## Minimum direct gap and effective electron mass of crystals of space group R3m

For 10 crystals of space group R3m, the minimum direct gap and effective electron mass were calculated with r2SCAN. The program used was the unnamed code. The table below shows the results. The structures used here are not relaxed with the same method. They were relaxed earlier with PBE.

```
crystal      minimum direct gap (eV)  electron mass (mₑ)
Al2Ga2InSb5                    0.300                0.03
Si6GeC7                        3.503                0.41
Li4CuAgAs2                     0.312                0.04
Al3GaInAs5                     0.766                0.08
V2MnCoSb2                      0.365                0.57
SrCaNCl                        2.473                0.58
Cd3Hg2SeS4                     0.383                0.06
GaIn4P5                        0.744                0.08
InGaZnO4                       1.582                0.21
RbLuSO                         2.572                0.40
```

Among these crystals, the effective electron mass ranges from 0.03 mₑ for Al2Ga2InSb5 to 0.58 mₑ for SrCaNCl. The minimum direct gap and the effective electron mass tend to rise together: a larger minimum direct gap usually goes with a larger effective electron mass. Al3GaInAs5 and V2MnCoSb2 do not follow this tendency. Al3GaInAs5 has the larger minimum direct gap (0.766 eV against 0.365 eV), but its effective electron mass is smaller (0.08 mₑ against 0.57 mₑ). Si6GeC7 and SrCaNCl break the tendency too. The minimum direct gap of Si6GeC7 is larger, at 3.503 eV compared with 2.473 eV for SrCaNCl, but its effective electron mass is smaller, at 0.41 mₑ compared with 0.58 mₑ. If we take the 4 crystals that contain indium, their average effective electron mass is 0.10 mₑ. The remaining crystals average 0.34 mₑ.